# Silicon vacancies: outward shift of the neighbours and maximum shift of a host atom

Here are 13 silicon vacancies together with their outward shift of the neighbours and maximum shift of a host atom. These values are calculated, not measured: the method is PBE, and the program is the unnamed code.

```
crystal	crystal structure	defect	mean outward shift of neighbours (Å)	max. shift of a host atom (Å)
CoNi4Si10	Immm	Si vacancy (next to 1 Co and 3 Ni), cell of 29 atoms	0.1	0.080
Pd3PtSiGe3	Pm	Si vacancy, cell of 31 atoms	0.1	0.157
VSi2	P6_422	Si vacancy, cell of 26 atoms	0.0	0.162
Ti3MoSi8	Imm2	Si vacancy (next to 2 Mo, 4 Si and 2 Ti), cell of 35 atoms	0.0	0.167
W2MoSi4Ge2	Imm2	Si vacancy (next to 4 Ge, 1 Mo, 1 Si and 4 W), cell of 26 atoms	0.0	0.172
MoSi2	P6_222	Si vacancy, cell of 26 atoms	0.0	0.184
Si3GeO8	P2/m	Si vacancy (site 1 of 2), cell of 47 atoms	0.1	0.198
Si7Ge8Sn	Cm	Si vacancy (site 5 of 7), cell of 31 atoms	-0.2	0.272
Si4Ge3Sn	P3m1	Si vacancy (next to 1 Ge and 3 Sn), cell of 31 atoms	-0.3	0.276
Si9Ge5	R3m	Si vacancy (site 5 of 9), cell of 41 atoms	-0.3	0.359
Si5Sn3	R3m	Si vacancy (site 5 of 5), cell of 31 atoms	-0.2	0.365
SiGe3	R-3m	Si vacancy, cell of 71 atoms	-0.2	0.389
SiGe6	R-3m	Si vacancy, cell of 55 atoms	-0.5	1.817
```

Reading down the maximum shift of a host atom column, the Si vacancy in SiGe6 has the largest value at 1.817 Å, and the Si vacancy in CoNi4Si10 has the smallest at 0.080 Å. Comparing the columns, crystals with a larger outward shift of the neighbours mostly have a smaller maximum shift of a host atom. Compare the Si vacancy in Si3GeO8 and the Si vacancy in VSi2. The Si vacancy in Si3GeO8 has the larger outward shift of the neighbours, 0.1 Å against 0.0 Å. But its maximum shift of a host atom, 0.198 Å, is larger than the 0.162 Å of the Si vacancy in VSi2.